### Maximum atomic spin moment and formation energy of crystals of space group Cm

For 6 crystals of space group Cm, we calculated the maximum atomic spin moment and formation energy. The calculations used PBEsol and were carried out in GPAW 26.7.0. The mean atomic mass comes from the formula alone, not from the calculations.

| crystal | max. spin moment of an atom (μB) | formation energy (eV/atom) | mean atomic mass (u) |
|---|---|---|---|
| CoNi3Pt2 | 1.9 | −0.02 | 104.20 |
| NaLiMn3Te4 | 4.1 | −0.19 | 78.35 |
| Li2Mn3Te4 | 4.1 | −0.19 | 76.57 |
| Cr5Te3S5 | 2.9 | −0.47 | 61.78 |
| ZnNiO2 | 1.2 | −0.92 | 39.02 |
| Ti2NbVO8 | 1.4 | −2.79 | 30.63 |

The formation energy spans a range from −2.79 eV/atom for Ti2NbVO8 to −0.02 eV/atom for CoNi3Pt2. Look down the table, and a pattern appears. A higher formation energy generally goes with a higher mean atomic mass. On average, the formation energy is −0.28 eV/atom for the 3 crystals that contain tellurium. For the rest, it is −1.24 eV/atom.